For 10 crystals that contain silver, we calculated the effective electron mass, effective hole mass and band gap with LDA, using GPAW, and gathered the results in the table. These calculations start from structures that had already been relaxed with another method, r2SCAN. The mean atomic mass is not a calculated result. It follows directly from each crystal's formula.

```
crystal     structure  electron mass (mₑ)  mean atomic mass (u)  hole mass (mₑ)  band gap (eV)
AlGaAg2Te4        I-4                0.06                   103            0.14            0.5
InAg2BSe4         I-4                0.07                    82            0.63            0.3
Ag2GeS3        Cmc2_1                0.10                    64            0.89            0.3
AlAg2BS4          I-4                0.22                    48            0.86            1.8
Zn2AgBO4        I-42m                0.28                    39            1.42            0.4
Cs2AgSbCl6      Fm-3m                0.34                    71            0.40            1.1
BaAg2O2      I4_1/amd                0.92                    77            0.57            1.8
Ag3AsO3           R3c                1.03                    64            1.05            1.7
TiZnCuAgS4        I-4                1.28                    52            1.62            0.6
VAgO3             R-3                2.26                    41            1.87            1.3
```

No crystal in the table exceeds the effective electron mass of VAgO3, at 2.26 mₑ, and none falls below that of AlGaAg2Te4, at 0.06 mₑ. Crystals with a larger effective hole mass tend to have a larger effective electron mass as well, though not in every case.

The trend does not hold for Ag2GeS3 and Cs2AgSbCl6. With 0.89 mₑ against 0.40 mₑ, Ag2GeS3 is the one whose effective hole mass is larger, but its effective electron mass is smaller (0.10 mₑ against 0.34 mₑ). Likewise, AlAg2BS4 has a larger effective hole mass than BaAg2O2 (0.86 mₑ and 0.57 mₑ respectively), yet its effective electron mass is smaller: 0.22 mₑ, compared with 0.92 mₑ for BaAg2O2. On average, the effective electron mass is 1.12 mₑ for the 4 crystals that contain oxygen and 0.35 mₑ for the others.